# Films that contain nitrogen: calculated electron affinity and minimum direct gap

Using Quantum ESPRESSO 7.5 at the LDA level, we have calculated the electron affinity and minimum direct gap of 11 films that contain nitrogen. The results are collected in the table below. Prior to these calculations, all structures were relaxed using PBE.

```
crystal,crystal structure,film,electron affinity (eV),minimum direct gap (eV)
Ge3N4(0001),P6_3/m,7.8 Å,5.7,0.590
In2PN(11-20),P3m1,7.8 Å,4.9,0.619
Ge15Sb2N18(0001),–,"8 Å, Sb at the surface",4.7,0.723
Al2GaP2N(100),I-4m2,7.3 Å,4.4,0.767
Sc2AlIn2N5(010),Imm2,9.2 Å,3.6,1.010
InN(110),zinc blende,3.6 Å,4.7,1.158
Ta3N5(001),Cmcm,20.7 Å,4.0,1.320
Al3PN2(110),Cmc2_1,10.1 Å,3.7,2.412
Al2BN3(100),Cmc2_1,13.4 Å,2.3,2.905
AlN(0001),–,"15 Å, Al at the surface",2.3,3.297
BN(11-20),wurtzite,10.2 Å,3.1,4.161
```

Values of the minimum direct gap range from 0.590 eV for Ge3N4(0001) to 4.161 eV for BN(11-20). The electron affinity and the minimum direct gap broadly move in opposite directions: where the former is larger, the latter is usually smaller. One exception is Ta3N5(001) relative to Sc2AlIn2N5(010). The electron affinity is 4.0 eV for Ta3N5(001) and 3.6 eV for Sc2AlIn2N5(010), but the minimum direct gap of Ta3N5(001), 1.320 eV, is larger than the 1.010 eV of Sc2AlIn2N5(010). A mean minimum direct gap of 0.929 eV is obtained for the 3 crystals that contain indium, as opposed to 2.022 eV for the rest of the set.